Volume per atom and maximum zone-centre phonon frequency without LO shift for a set of crystals of space group P-42_1m

Below you will find 17 crystals of space group P-42_1m with their volume per atom and maximum zone-centre phonon frequency without LO shift, all of them computed with PET-OMat-S in UPET 0.3.1.

```
crystal,volume per atom (Å³),"max. phonon at Γ, no LO shift (cm⁻¹)"
IrWO4,11.6,704.55
HfVO4,11.5,775.71
NaPb5,34.7,157.71
AlAsO4,9.4,769.47
AgInTe2,29.9,133.11
NbAlO4,11.1,880.73
AlAgTe2,26.2,279.40
Au3Se2,23.3,168.46
HfTaO4,12.4,637.31
TiVO4,10.5,756.10
RuWO4,11.3,773.47
NbVO4,11.6,784.02
NaGe5,21.7,268.87
TaVO4,11.5,817.20
TaNbO4,12.1,724.73
TiTaO4,11.5,727.28
Ta2VO6,12.1,844.61
```

- On the whole, the maximum zone-centre phonon frequency without LO shift tends to be lower where the volume per atom is larger.
- Ta2VO6 and TiVO4 go against this. The volume per atom of Ta2VO6 is larger (12.1 Å³ against 10.5 Å³), but its maximum zone-centre phonon frequency without LO shift is higher than that of TiVO4 (844.61 cm⁻¹ against 756.10 cm⁻¹).
- If you separate the 12 crystals that contain oxygen from the others, the mean maximum zone-centre phonon frequency without LO shift comes to 766.26 cm⁻¹ for them and 201.51 cm⁻¹ for the rest.